The table lists the mean nearest-neighbour distance and formation energy of 19 crystals of space group Cm that contain nitrogen, calculated with PBEsol in Quantum ESPRESSO.

\begin{tabular}{lrr}
\hline
crystal & mean nearest-neighbour distance (Å) & formation energy (eV/atom) \\
\hline
Zr2Hf2CN3 & 2.2560 & -1.756 \\
Zr2Hf4CN5 & 2.2479 & -1.833 \\
AlGa4P4N & 2.1859 & -0.416 \\
AlGa2InP3N & 2.1601 & -0.313 \\
YSc4AlGaN7 & 2.1310 & -1.596 \\
VW2CN2 & 2.1164 & -0.705 \\
AlIn5N6 & 2.0606 & -0.246 \\
Y2AlGaN4 & 1.9893 & -1.127 \\
Ta2W2CN3 & 1.9651 & -0.380 \\
Ga5InN6 & 1.9578 & -0.484 \\
Al2Ga3InN6 & 1.9324 & -0.769 \\
YAl3N4 & 1.9322 & -1.341 \\
AlGa5N6 & 1.9286 & -0.767 \\
Al2GaInN4 & 1.9285 & -0.839 \\
ScGaB2N4 & 1.6800 & -0.764 \\
ScAl2B5N8 & 1.6532 & -0.997 \\
B6SbN5 & 1.6111 & -0.554 \\
AlInB6N8 & 1.5498 & -0.817 \\
InB5N6 & 1.5400 & -0.815 \\
\hline
\end{tabular}

No clear link between the formation energy and the mean nearest-neighbour distance appears in these data.